The table lists band gaps for 10 crystals that contain selenium, calculated with r2SCAN in the unnamed plane-wave code. All structures were relaxed with r2SCAN+D3(BJ) before these calculations. The atomic mass column needs no calculation. Each value derives from the formula.

```
crystal             mean atomic mass (u)  band gap (eV)
Pt6Te6SeS5 (P31m)                 120.85           0.00
PdTeSe (P-3m1)                    104.33           0.00
TaSe5 (Cmcm)                       95.97           0.00
Pt2Te2SeS (P3m1)                  126.07           0.00
TaSeS (R3m)                        97.33           0.00
AlGa2Tl3Se3S3 (Cm)                 92.72           0.56
In8TeSe6S (Cm)                     97.00           0.83
ZrHf3Se3S5 (Cm)                    85.33           0.87
Li3AlGa2Se3S3 (Cm)                 43.36           1.20
Sn3SeS5 (R3)                       66.16           1.57
```

Crystals with a larger band gap tend to have a lower mean atomic mass. Exceptions exist, among them In8TeSe6S and TaSe5. The band gap of In8TeSe6S is larger (0.83 eV versus 0.00 eV), while its mean atomic mass is higher (97.00 u versus 95.97 u).